Mean nearest-neighbour distance, density and maximum zone-centre phonon frequency without LO shift in a set of crystals of space group P4/mmm

For 15 crystals of space group P4/mmm, the table gives the mean nearest-neighbour distance, density and maximum zone-centre phonon frequency without LO shift. These values come from calculations with MACE-MPA-0, carried out in MACE. The column for mean atomic mass is determined by the formula alone, not by the calculations.

```
crystal     mean nearest-neighbour distance (Å)  density (g/cm³)  mean atomic mass (u)  max. phonon at Γ, no LO shift (cm⁻¹)
PtIr                                       2.76             21.6                193.65                                169.52
ZnPt                                       2.69             14.8                130.23                                175.79
Eu2TeS                                     3.12              6.3                115.90                                154.01
Ti2CuIr                                    2.67              9.9                 87.88                                266.00
Fe2PdRu                                    2.60              9.7                 79.80                                210.47
InPb2SbO6                                  2.18              8.6                 74.70                                681.61
Al4CoPtRh2                                 2.56              8.8                 70.97                                351.17
Ti2ZnAg                                    2.80              6.8                 67.25                                231.53
KLaTa2O6                                   2.18              7.9                 63.59                                596.02
HfTiC2                                     2.26              9.0                 62.59                                608.53
ZnCdO2                                     2.29              7.2                 52.45                                452.39
AlFeCo2                                    2.46              7.1                 50.17                                306.76
BaCaMg2O4                                  2.20              4.1                 36.25                                523.02
NbAlC2                                     2.21              5.4                 35.98                                396.39
CaCoO2                                     2.10              4.4                 32.75                                436.62
```

There is an inverse tendency here: a higher maximum zone-centre phonon frequency without LO shift usually comes with a smaller mean nearest-neighbour distance. One exception is HfTiC2 compared with CaCoO2. Although the maximum zone-centre phonon frequency without LO shift of HfTiC2 is higher, at 608.53 cm⁻¹ against 436.62 cm⁻¹, its mean nearest-neighbour distance of 2.26 Å is larger than the 2.10 Å of CaCoO2. The 5 crystals that contain oxygen have a mean maximum zone-centre phonon frequency without LO shift of 537.93 cm⁻¹, the others one of 287.02 cm⁻¹. The maximum zone-centre phonon frequency without LO shift spans from 154.01 cm⁻¹ for Eu2TeS up to 681.61 cm⁻¹ for InPb2SbO6.